# Computed minimum direct gaps of crystals that contain indium

This file holds minimum direct gaps for 9 crystals that contain indium. The values come from PW91 calculations run in PySCF. Before these calculations, all structures had been relaxed with PBE. Unlike the other values, the mean atomic mass does not come from the calculations. It is fixed by the formula.

| crystal | structure | minimum direct gap (eV) | mean atomic mass (u) |
|---|---|---|---|
| Al2InP3 | Pmm2 | 1.6 | 44 |
| Al2InP3 | P3m1 | 1.7 | 44 |
| ScInN2 | P4/mmm | 0.6 | 47 |
| YScInN3 | P3m1 | 2.0 | 48 |
| GaIn3O6 | R3 | 1.3 | 51 |
| Al2InAs3 | P3m1 | 0.7 | 66 |
| AlInAs2 | P-4m2 | 0.5 | 73 |
| Al2In2SbAs2P | Pmm2 | 0.4 | 73 |
| Al2InSb3 | P3m1 | 0.5 | 89 |

Sorting by minimum direct gap roughly reverses the order by mean atomic mass. Crystals with a larger minimum direct gap mostly have a lower mean atomic mass. Compare YScInN3 and Al2InP3 (Pmm2). YScInN3 has the larger minimum direct gap, 2.0 eV against 1.6 eV. But its mean atomic mass is higher, 48 u against 44 u. GaIn3O6 and ScInN2 are another exception. GaIn3O6 has the larger minimum direct gap (1.3 eV against 0.6 eV), but its mean atomic mass is higher: 51 u against 47 u. Going down the group for one element, the minimum direct gap falls without a break: Al2InP3 (P3m1) 1.7 eV, Al2InAs3 0.7 eV, Al2InSb3 0.5 eV. Among these crystals, the minimum direct gap of YScInN3 is largest, at 2.0 eV. The minimum direct gap of Al2In2SbAs2P is smallest, at 0.4 eV.